Here are 9 crystals that contain cadmium with their Poisson's ratio, density of states near the Fermi level, longitudinal speed of sound and elastic constant C44, calculated with PBE using CP2K.

\begin{tabular}{lrrrr}
\hline
crystal & Poisson's ratio & DOS within 0.2 eV of the Fermi level (states/eV per atom) & longitudinal speed of sound (km/s) & C44 (GPa) \\
\hline
TlCd3 (R-3m) & 0.4377 & 0.347 & 2.02 & 6 \\
CdPtS2 (P4/mmm) & 0.3367 & 0.321 & 4.23 & 20 \\
InCd3 (Cu3Au type) & 0.4480 & 0.370 & 2.32 & 2 \\
CdSnSeS (P4/mmm) & 0.2882 & 0.176 & 4.02 & 21 \\
CdTe (rock salt) & 0.3135 & 0.450 & 3.26 & 16 \\
ScCd (CsCl type) & 0.2963 & 1.063 & 4.31 & 57 \\
GaCd2Ni3 (P4/mmm) & 0.3451 & 0.538 & 4.40 & 71 \\
Sc3CdC (Pm-3m) & 0.2631 & 1.295 & 5.98 & 63 \\
CdPt3 (Cu3Au type) & 0.3665 & 0.967 & 3.89 & 75 \\
\hline
\end{tabular}

- In terms of elastic constant C44, the range runs from 2 GPa for InCd3 up to 75 GPa for CdPt3.
- There is a tendency for a higher elastic constant C44 to come with a higher longitudinal speed of sound.
- CdPt3 doesn't follow this. Its elastic constant C44 is higher than that of ScCd (75 GPa against 57 GPa), yet its longitudinal speed of sound, 3.89 km/s, is lower than the 4.31 km/s of ScCd.